# Point defects in crystals that contain germanium: maximum gap near the Fermi level and maximum atomic spin moment

In this exercise we examine 8 point defects in crystals that contain germanium. The table reports their maximum gap near the Fermi level and maximum atomic spin moment, each calculated with WC as implemented in SIESTA. It should be mentioned that the crystal structures had been relaxed with PBE before these values were calculated.

\begin{tabular}{lrrrr}
\hline
crystal & crystal structure & defect & max. gap near the Fermi level (eV) & max. spin moment of an atom (μB) \\
\hline
Zr2SiGeO8 & I-4 & Zr vacancy (site 1 of 2), cell of 23 atoms & 3.236 & 0.599 \\
MgGeO3 & R-3 & Ag-doped, cell of 40 atoms & 1.953 & 0.404 \\
ZrHfGe2O8 & I-4 & Al-doped, cell of 24 atoms & 3.723 & 0.127 \\
GeSe2 & Fdd2 & 16.7\% Sb & 0.758 & 0.283 \\
Si2GeN4 & Pm & 12.5\% C & 2.083 & 0.689 \\
Mg4SiGeO8 & P3m1 & Mg vacancy (site 2 of 2), cell of 27 atoms & 3.459 & 0.338 \\
Si3Ge3N8 & Pm & Si vacancy (site 2 of 3), cell of 41 atoms & 2.256 & 0.885 \\
Ge3N4 & P6\_3/m & C-doped, cell of 28 atoms & 0.899 & 0.601 \\
\hline
\end{tabular}

No consistent connection between the maximum atomic spin moment and the maximum gap near the Fermi level can be discerned in these data.